Listed below are the electron affinity, ionisation energy and minimum direct gap of 9 sheets that contain sulfur, as calculated with LAK in VASP 6.6.1. The calculations were carried out on structures that had already been relaxed with PBE.

| crystal | electron affinity (eV) | ionisation energy (eV) | minimum direct gap (eV) |
|---|---|---|---|
| HfSn2S6 | 5.49 | 7.2 | 2.1 |
| ZrPb3S8 | 6.69 | 7.1 | 0.8 |
| TiSn2S6 | 5.79 | 6.9 | 1.4 |
| MoS3 | 5.47 | 6.9 | 1.6 |
| ZrHf2TiS8 | 5.61 | 6.7 | 1.1 |
| InS | 4.35 | 6.7 | 2.5 |
| ZnS | 3.00 | 6.3 | 3.3 |
| Zr2Se3S | 5.13 | 6.1 | 1.0 |
| Sb2S3 | 3.99 | 5.6 | 1.8 |

The largest minimum direct gap in the table is found for ZnS (3.3 eV), and the smallest minimum direct gap for ZrPb3S8 (0.8 eV). An inverse relation between electron affinity and minimum direct gap is seen: the crystals with a larger electron affinity mostly show a smaller minimum direct gap.

An exception to this tendency is provided by HfSn2S6 and Zr2Se3S: HfSn2S6 has the larger electron affinity of the two (5.49 eV against 5.13 eV), yet its minimum direct gap (2.1 eV) is larger than that of Zr2Se3S (1.0 eV). The 3 crystals that contain zirconium have a mean minimum direct gap of 1.0 eV, compared with 2.1 eV for the remaining crystals.